The table below lists the densities of states near the Fermi level of 11 crystals of space group Pmm2, as calculated with PBE in GPAW. Prior to these calculations, the structures had been relaxed using PBEsol. The column of mean atomic mass is given for reference and follows from the formula alone.

| crystal | mean atomic mass (u) | DOS within 0.2 eV of the Fermi level (states/eV per atom) |
|---|---|---|
| MgInB2C2 | 31 | 0.18 |
| ZrNbN2 | 53 | 0.53 |
| AlGaCu6 | 60 | 0.32 |
| Sr2Cu2SiGe | 67 | 0.57 |
| Sr2Ag2SiGe | 82 | 0.37 |
| GaCu6Pb | 82 | 0.29 |
| GaIn3BiP3 | 90 | 0.06 |
| SiGe2Pb | 95 | 0.07 |
| In2Ni3Pd3Sb2 | 97 | 0.51 |
| Sr2Au2SiGe | 112 | 0.53 |
| In2Ag3Au3 | 143 | 0.26 |

The densities of states near the Fermi level range from 0.06 states/eV per atom for GaIn3BiP3 to 0.57 states/eV per atom for Sr2Cu2SiGe. For the crystals listed here, the mean atomic mass and the density of states near the Fermi level appear to be unrelated. In Sr2Cu2SiGe 0.57 states/eV per atom, Sr2Ag2SiGe 0.37 states/eV per atom, Sr2Au2SiGe 0.53 states/eV per atom, where one element is exchanged for successive members of the same group, the density of states near the Fermi level follows no consistent direction.